### Screening crystals that contain lead by density and mean nearest-neighbour distance

Here we give the density and mean nearest-neighbour distance for 14 crystals that contain lead. These are calculated values, obtained with PET-OMat-S in UPET. Mean atomic masses were not computed in this study but derived from the formulas.

```
crystal               mean atomic mass (u)  density (g/cm³)  mean nearest-neighbour distance (Å)
PrAuPb (P6_3/mmc)                   181.69            11.23                               3.0352
Y2MnNiPb2 (P-4m2)                   117.64             8.34                               2.8880
TiSnPb2O6 (R3m)                      67.70             8.31                               2.0885
SiGe3Pb4C8 (I-4m2)                   73.18             8.12                               2.0614
NaPdPb (Fmmm)                       112.20             8.11                               2.9199
BaSn2PbO6 (I-42m)                    67.79             7.83                               2.2228
PbTe (rock salt)                    167.40             7.83                               3.2863
PbZrO3 (R3m)                         69.28             7.65                               2.1244
ZrTiPb2O6 (I4mm)                     64.95             7.63                               2.0517
CdSnPbSe3 (Cm)                      112.54             6.83                               2.9084
Hf3PbSe8 (Cmmm)                     114.54             6.80                               2.6558
PbCO3 (Pnma)                         53.44             6.32                               1.5650
Li2La2Si2Pb (Cmc2_1)                 79.30             5.64                               2.7933
Si3Pb (P-4m2)                        72.86             4.85                               2.4764
```

Of all the crystals in the table, PbTe has the largest mean nearest-neighbour distance (3.2863 Å) and PbCO3 has the smallest mean nearest-neighbour distance (1.5650 Å). On the whole, the higher the mean atomic mass, the larger the mean nearest-neighbour distance. The trend has exceptions. SiGe3Pb4C8 has a higher mean atomic mass than BaSn2PbO6 (73.18 u against 67.79 u), yet its mean nearest-neighbour distance, 2.0614 Å, is smaller than that of BaSn2PbO6, 2.2228 Å. The tendency fails for Y2MnNiPb2 and NaPdPb as well. Although Y2MnNiPb2 is the one with the higher mean atomic mass, at 117.64 u versus 112.20 u, its mean nearest-neighbour distance of 2.8880 Å is smaller than the 2.9199 Å of NaPdPb.